## Table of volume per atom and elastic constant C12 for crystals of space group P3m1

11 crystals of space group P3m1 with their volume per atom and elastic constant C12, calculated with CHGNet 0.3.0 in the chgnet package.

```
crystal,volume per atom (Å³),C12 (GPa)
Al2BAs3,19.8,52
InAlN2,13.3,117
FeCuSO,15.2,83
ZnGeN2,12.0,76
MgCuO2,11.9,109
MgCd2O3,15.5,73
AlInP2,23.1,64
MgCdCo4O6,13.0,82
Ga3As2N,19.3,55
Mg5CoO6,12.3,86
GaInAs2,26.6,43
```

Where volume per atom is larger, elastic constant C12 is mostly lower. For InAlN2 the volume per atom is larger than for ZnGeN2 (13.3 Å³, 12.0 Å³), but the elastic constant C12 is higher (117 GPa, 76 GPa). GaInAs2 has the largest volume per atom (26.6 Å³), and MgCuO2 has the smallest volume per atom (11.9 Å³).